Using UPET 0.3.1 at the PET-MAD-S 1.6 level, we computed the Poisson's ratio and bulk modulus of 15 crystals that contain selenium. The table collects these results.

<table>
<tr><th>crystal</th><th>structure</th><th>Poisson's ratio</th><th>bulk modulus (GPa)</th></tr>
<tr><td>Ta2SeS</td><td>P-6m2</td><td>0.34</td><td>154.3</td></tr>
<tr><td>Zn3Be2Se4S</td><td>I-4m2</td><td>0.26</td><td>69.2</td></tr>
<tr><td>W2MoSe9</td><td>Cmmm</td><td>0.34</td><td>65.2</td></tr>
<tr><td>Zn3Hg2SeS4</td><td>Imm2</td><td>0.35</td><td>64.2</td></tr>
<tr><td>Be3CdHgSe5</td><td>Imm2</td><td>0.28</td><td>63.3</td></tr>
<tr><td>NaLuSeS</td><td>I4_1md</td><td>0.21</td><td>53.8</td></tr>
<tr><td>ZnCdSe2</td><td>R3m</td><td>0.33</td><td>52.9</td></tr>
<tr><td>Pb4Se3S</td><td>Pmmm</td><td>0.30</td><td>49.4</td></tr>
<tr><td>Mg4TeSeS2</td><td>Pm</td><td>0.34</td><td>48.5</td></tr>
<tr><td>Pb4TeSeS2</td><td>P2/m</td><td>0.29</td><td>48.5</td></tr>
<tr><td>Mg3CdHgSe5</td><td>Imm2</td><td>0.34</td><td>47.2</td></tr>
<tr><td>HgCdSe2</td><td>P-4m2</td><td>0.37</td><td>46.9</td></tr>
<tr><td>Hg5Te3Se2</td><td>R3m</td><td>0.38</td><td>40.6</td></tr>
<tr><td>Sn4Te3Se</td><td>Pm-3m</td><td>0.28</td><td>40.4</td></tr>
<tr><td>CsKSe3</td><td>Cmc2_1</td><td>0.25</td><td>15.1</td></tr>
</table>

No crystal in the table exceeds Hg5Te3Se2 in Poisson's ratio (0.38), and none falls below NaLuSeS (0.21). In this table the Poisson's ratio and the bulk modulus show no clear relation to each other. Split the table into the 5 crystals that contain mercury and the rest. The mean Poisson's ratio is 0.34 in the first group and 0.29 in the second.